### Results for sheets that contain sulfur: layer spacing, energy above the bulk, mean nearest-neighbour distance and effective hole mass

The table below lists the layer spacing, energy above the bulk, mean nearest-neighbour distance and effective hole mass of 9 sheets that contain sulfur, all calculated with r2SCAN+D3(BJ) in VASP.

```
crystal        form  layer spacing (Å)  energy above the bulk (J/m²)  mean nearest-neighbour distance (Å)  hole mass (mₑ)
MoS2       3 layers               6.16                          0.46                                 2.40             0.8
GaIn3Se3S  2 layers               8.35                          0.26                                 2.54             2.8
WS2        2 layers               6.22                          0.48                                 2.41             0.9
W3MoTeS7   2 layers               6.44                          0.46                                 2.43             1.3
TiSn2S6    2 layers               5.90                          0.32                                 2.50             0.3
WMo3S8     2 layers               6.19                          0.47                                 2.40             1.0
Hf2TiS6    2 layers               5.85                          0.37                                 2.47             0.2
HfSeS      2 layers               6.11                          0.34                                 2.57             0.2
W3SeS5     2 layers               6.32                          0.48                                 2.42             1.0
```

The mean energy above the bulk is 0.47 J/m² among the 4 entries that contain tungsten and 0.35 J/m² among those that do not. Crystals with a larger mean nearest-neighbour distance mostly show a lower energy above the bulk, although not every pair need follow this. The trend does not hold for W3SeS5 and MoS2. Although the mean nearest-neighbour distance of W3SeS5 is larger (2.42 Å versus 2.40 Å), its energy above the bulk (0.48 J/m²) is higher than that of MoS2 (0.46 J/m²).